**Calculated mean nearest-neighbour distance, bulk modulus and density for crystals that contain nickel**

Here we turn to 11 crystals that contain nickel. Their mean nearest-neighbour distance, bulk modulus and density, as calculated with PET-OMat-S in UPET, are listed in the table that follows. Only the mean atomic mass stands apart from the calculated values, because it is determined by the formula.

```
crystal              mean nearest-neighbour distance (Å)  mean atomic mass (u)  bulk modulus (GPa)  density (g/cm³)
Ni2Pt2WMo3 (Pmm2)                                 2.6940                   122              249.10           14.094
In2NiAgAu (P3m1)                                  2.7057                   119               85.35           10.059
Fe2Ni3Pd2Ir (Pmm2)                                2.5311                    87              121.32           11.246
CoNiPt2Si4 (Pm)                                   2.3393                    78              177.91            9.433
Sr3Zr3Co2Ni2 (Cm)                                 2.6165                    77               39.73            5.394
MnCo2Ni6Pd3 (Pm)                                  2.5037                    70              169.43            9.523
Ni4Pd (Immm)                                      2.4673                    68              191.94            9.631
Ni7Pd (C2/m)                                      2.4812                    65              198.67            9.415
SrTiNi2P2 (R3m)                                   2.4028                    52               94.39            5.018
Co2NiPd2Si10 (Immm)                               2.3436                    45              142.74            5.249
Co3Ni2Si10 (I4/mmm)                               2.3139                    38              154.73            4.934
```

The mean nearest-neighbour distance ranges from 2.3139 Å for Co3Ni2Si10 up to 2.7057 Å for In2NiAgAu. The table suggests that the mean atomic mass generally follows the mean nearest-neighbour distance: crystals whose mean nearest-neighbour distance is larger mostly have a mean atomic mass that is higher too. Looking closely, Ni7Pd and CoNiPt2Si4 do not fit the pattern. The mean nearest-neighbour distance is 2.4812 Å for Ni7Pd and 2.3393 Å for CoNiPt2Si4, while the mean atomic mass is 65 u for Ni7Pd and 78 u for CoNiPt2Si4, so the mean atomic mass of Ni7Pd is lower.